## Calculated maximum shift of a host atom and density of states near the Fermi level of point defects in crystals that contain silicon

We report here the maximum shift of a host atom and density of states near the Fermi level of 12 point defects in crystals that contain silicon, each calculated with PBE in VASP.

```
crystal     crystal structure                                                      defect  max. shift of a host atom (Å)  DOS within 0.4 eV of the Fermi level (states/eV per atom)
TiTaSiC3                 Imm2                                Ta vacancy, cell of 29 atoms                          0.175                                                      0.159
PtIrSi2                P2_1/m                         Si-on-Ir antisite, cell of 32 atoms                          0.207                                                      0.188
CoNiSi4                  R-3m                         Ni-on-Co antisite, cell of 24 atoms                          0.028                                                      0.194
Si3C                    P-4m2                  Si vacancy (next to 2 C), cell of 31 atoms                          0.508                                                      0.205
MoSiN2                   P3m1                           Mo interstitial, cell of 37 atoms                          1.800                                                      0.222
CoNi2RuSi8             P4/mmm                           Si interstitial, cell of 25 atoms                          0.397                                                      0.230
NbW2Si6                  C2/m                            O interstitial, cell of 28 atoms                          0.219                                                      0.248
TaSi2                  P6_222                            N interstitial, cell of 28 atoms                          0.320                                                      0.278
PdPtSi2                Pmn2_1                         Pd-on-Pt antisite, cell of 32 atoms                          0.049                                                      0.280
PdRuSi4                  R-3m                           Pd interstitial, cell of 25 atoms                          2.324                                                      0.301
TiTaSi4                  F222  Si vacancy (next to 9 Si, 2 Ta and 3 Ti), cell of 35 atoms                          0.138                                                      0.346
YCoIrSi2                I-4m2                          Y-on-Co antisite, cell of 25 atoms                          0.276                                                      0.467
```

Within this set, the maximum shift of a host atom shows no evident dependence on the density of states near the Fermi level. The Y-on-Co antisite in YCoIrSi2 shows the highest density of states near the Fermi level in the set, 0.467 states/eV per atom, and the Ta vacancy in TiTaSiC3 the lowest, 0.159 states/eV per atom.